Here are lattice parameter b, minimum optical phonon frequency and lattice parameter a for 9 crystals of space group Fmmm that contain tungsten. Every value was calculated with EAM, using LAMMPS 22 Jul 2025.

```
crystal  b (Å)  min. optical phonon at Γ (cm⁻¹)  a (Å)
WMo2      4.47                              124  3.159
W2Mo      4.47                              116  3.164
TaW2      4.53                               87  3.193
TiW4      4.51                               61  3.162
Ta3W2     4.58                               54  3.225
AgW6      4.50                               41  3.160
AlW6      4.50                               40  3.153
Ta6W      4.64                               35  3.271
Ag2W3     4.55                               30  3.161
```

For the 3 entries that contain tantalum, the mean lattice parameter b comes to 4.58 Å. The remaining crystals average 4.50 Å. In general, a larger lattice parameter a comes with a larger lattice parameter b in this table. Not every crystal follows the trend. For W2Mo the lattice parameter a is 3.164 Å, larger than the 3.160 Å of AgW6, and still its lattice parameter b (4.47 Å) is smaller than that of AgW6 (4.50 Å).